We calculated mean nearest-neighbour distance and effective hole mass for 10 crystals that contain magnesium. The runs used LDA in CP2K. Results are in the table.

\begin{tabular}{lrrr}
\hline
crystal & structure & mean nearest-neighbour distance (Å) & hole mass (mₑ) \\
\hline
Mg2Ge2As3P & C2 & 2.406 & 0.18 \\
MgCd4Te5 & R3m & 2.788 & 0.18 \\
MgCdSn2P4 & I-4 & 2.498 & 0.20 \\
Mg2C & antifluorite & 2.336 & 0.37 \\
Mg3Cd3Se2S4 & P3m1 & 2.496 & 0.48 \\
Mg3ZnSe4 & R-3m & 2.683 & 0.54 \\
Mg3HgS4 & P-4m2 & 2.452 & 0.56 \\
MgZnO2 & P3m1 & 1.959 & 0.85 \\
MgCdSnO3 & Pmm2 & 2.011 & 1.65 \\
MgP2O6 & C2/m & 1.580 & 2.06 \\
\hline
\end{tabular}

The mean nearest-neighbour distance ranges from 1.580 Å for MgP2O6 to 2.788 Å for MgCd4Te5. Sorting by effective hole mass roughly reverses the order by mean nearest-neighbour distance. A larger effective hole mass mostly means a smaller mean nearest-neighbour distance. Compare Mg3ZnSe4 and Mg2Ge2As3P. Effective hole mass: 0.54 mₑ and 0.18 mₑ. Mean nearest-neighbour distance: 2.683 Å and 2.406 Å. So Mg3ZnSe4 has the larger effective hole mass but the larger mean nearest-neighbour distance. Mg3HgS4 and Mg2C are another exception. Mg3HgS4 has the larger effective hole mass (0.56 mₑ against 0.37 mₑ), but its mean nearest-neighbour distance is larger (2.452 Å against 2.336 Å). Some of these crystals exist only on paper. Calculations like these do not show which ones can be made.